Here you find calculated band gaps for 7 crystals of two elements. The method is PBE+D2, and the program is Quantum ESPRESSO 7.5. The structures used here come from an earlier relaxation with rev-vdW-DF2, which is another method. The mean atomic mass is taken from the formula. It is not a result of the calculations.

```
crystal	structure	mean atomic mass (u)	band gap (eV)
Sn6S	P-31c	106.33	0.00
Sn6O	P-31c	104.04	0.00
FeTe	P4/nmm	91.72	0.00
MoSe2	P6_3/mmc	84.63	0.84
CdCl2	R-3m	61.10	3.40
CrCl3	R-3	39.59	1.63
MoO3	P2_1/m	35.99	1.77
```

As a rule, a higher mean atomic mass comes with a smaller band gap. There may be exceptions. Take CdCl2 and CrCl3. The mean atomic mass of CdCl2 is higher (61.10 u vs. 39.59 u), but its band gap is larger (3.40 eV vs. 1.63 eV). This goes against the trend.